Below are calculated formation energy and mean nearest-neighbour distance for 15 crystals that contain gallium. Method: PBEsol, program: VASP. Mean atomic mass comes from the formula alone, not from the calculations.

```
crystal       structure  formation energy (eV/atom)  mean atomic mass (u)  mean nearest-neighbour distance (Å)
ScGa2InB4N8          C2                      -0.775                 28.41                               1.7025
YGaCu2O4          P-3m1                      -1.806                 43.71                               1.9010
AlGa5N6            P3m1                      -0.772                 38.30                               1.9307
ScGa2InO6            P1                      -2.204                 39.52                               1.9308
YAl2GaO6             R3                      -2.901                 30.86                               1.9334
Ga2AgAuO4         P-6m2                      -1.288                 63.54                               2.0181
GaCu2BS4            I-4                      -0.511                 41.98                               2.0636
Sc4Ga3N7             Cm                      -1.221                 34.79                               2.1191
GaInN2           P4/mmm                       0.088                 53.14                               2.2340
Hf4GaN3        P6_3/mmc                      -1.638                103.21                               2.3064
AlGa7Sb2As5P         Pm                      -0.258                 72.76                               2.4485
AlGaB2Sb4          Pmm2                       0.630                 75.67                               2.4843
GaIn6Sb7             R3                      -0.079                115.07                               2.7612
GdGa               Cmcm                      -0.652                113.49                               2.8142
Al7Ga            P4/mmm                       0.002                 32.32                               2.8281
```

There is a rough trend. A larger mean nearest-neighbour distance usually comes with a higher formation energy. This does not hold for GdGa and GaInN2, though: the mean nearest-neighbour distance of GdGa is larger (2.8142 Å compared with 2.2340 Å), yet its formation energy is lower than that of GaInN2 (-0.652 eV/atom compared with 0.088 eV/atom). AlGaB2Sb4 has the highest formation energy in the table at 0.630 eV/atom, and YAl2GaO6 the lowest at -2.901 eV/atom. A similar mean nearest-neighbour distance doesn't mean a similar formation energy. AlGa5N6 has 1.9307 Å and YAl2GaO6 has 1.9334 Å, but their formation energy comes out at -0.772 eV/atom and -2.901 eV/atom. Not all of these crystals are necessarily makeable, and these calculations can't settle that. Some exist only on paper.